## Calculated formation energy, density and mean nearest-neighbour distance of crystals that contain selenium

For 10 crystals that contain selenium we compute the formation energy, density and mean nearest-neighbour distance with PET-OMat-S in UPET. The table gives the values.

```
crystal	structure	formation energy (eV/atom)	density (g/cm³)	mean nearest-neighbour distance (Å)
CdGeSn4Se3S3	P2/m	-0.380	5.5	2.863
Cd4Te2SeS	Cm	-0.523	5.3	2.704
Cd4Te2SeS	Pm	-0.518	5.3	2.678
HfSnSe4	I4_1/a	-0.678	6.8	2.666
Sc2SeS	R-3m	-1.752	4.3	2.626
ZnCd3Se2S2	R3m	-0.633	4.9	2.533
Cu3Se2	P-42_1m	-0.145	6.6	2.455
Zn3Cd2Se2S3	Cm	-0.706	4.7	2.424
Ga2Se3	Cc	-0.582	4.8	2.417
Mg2Zn2SeS3	Pmm2	-1.068	3.3	2.410
```

In most cases a higher formation energy comes with a higher density. A case that does not fit is the comparison of Cd4Te2SeS (Pm) (formation energy -0.518 eV/atom, density 5.3 g/cm³) with HfSnSe4 (formation energy -0.678 eV/atom, density 6.8 g/cm³), where the higher formation energy is accompanied by a lower density. The largest value of the formation energy belongs to Cu3Se2 (-0.145 eV/atom) and the smallest to Sc2SeS (-1.752 eV/atom).